### Crystals of space group Cmmm that contain oxygen: effective electron mass and minimum direct gap

For 8 crystals of space group Cmmm that contain oxygen, effective electron mass and minimum direct gap were computed with r2SCAN, using GPAW 26.7.0, and are collected below. Relaxation of the structures was done separately, with PBEsol, ahead of these runs. Unlike the other columns, the mean atomic mass was not obtained from the calculations. It follows from the formula.

| crystal | mean atomic mass (u) | electron mass (mₑ) | minimum direct gap (eV) |
|---|---|---|---|
| TiSiO4 | 23 | 0.91 | 1.56 |
| ZrSiO4 | 31 | 0.62 | 2.03 |
| HfSiO4 | 45 | 0.56 | 2.52 |
| ZrSnO4 | 46 | 0.40 | 2.86 |
| ZrGeO4 | 38 | 0.39 | 1.95 |
| HfGeO4 | 53 | 0.36 | 2.22 |
| SiGeO4 | 27 | 0.36 | 3.83 |
| SnSiO4 | 35 | 0.29 | 2.95 |

Set side by side, minimum direct gap and effective electron mass mostly run against each other, a larger minimum direct gap going with a smaller effective electron mass. An exception is HfSiO4 against ZrGeO4. Its minimum direct gap is larger (2.52 eV against 1.95 eV), yet its effective electron mass is larger (0.56 mₑ against 0.39 mₑ).